Using PBEsol as implemented in the unnamed plane-wave code, we computed the formation energy, Debye temperature and maximum zone-centre phonon frequency without LO shift of 11 crystals that contain hafnium. The table below summarizes these values.

```
crystal            formation energy (eV/atom)  elastic Debye temperature (K)  max. phonon at Γ, no LO shift (cm⁻¹)
HfTiC2 (P4/mmm)                       −0.9005                            657                                652.72
Zr2HfN3 (Immm)                        −1.9209                            601                                517.37
MgHf3N4 (Pm-3m)                       −1.7663                            600                                543.05
ZrHf2TiN4 (C2/m)                      −1.8775                            595                                568.23
ZrHfNb2N4 (I-4m2)                     −1.5338                            578                                565.14
ZrHf3CN3 (Amm2)                       −1.7039                            557                                636.37
Hf2CO (R-3m)                          −1.8245                            437                                674.84
HfTiC (R3m)                           −0.6895                            407                                616.03
Hf2AlC (R-3m)                         −0.6976                            399                                612.21
HfZnCu2S4 (I-42m)                     −0.8047                            225                                367.94
HfZnCu2Se4 (I-4)                      −0.5719                            189                                236.44
```

Of all the entries, HfTiC2 reaches the highest Debye temperature, 657 K, whereas HfZnCu2Se4 shows the lowest, 189 K. There is a broad tendency for the formation energy to be lower in crystals whose Debye temperature is higher. Compare HfTiC2 with Hf2CO. The Debye temperature is higher for HfTiC2 (657 K against 437 K), but the formation energy of HfTiC2 is higher (−0.9005 eV/atom against −1.8245 eV/atom). The 5 crystals that contain nitrogen have a mean Debye temperature of 586 K, while the others average 386 K.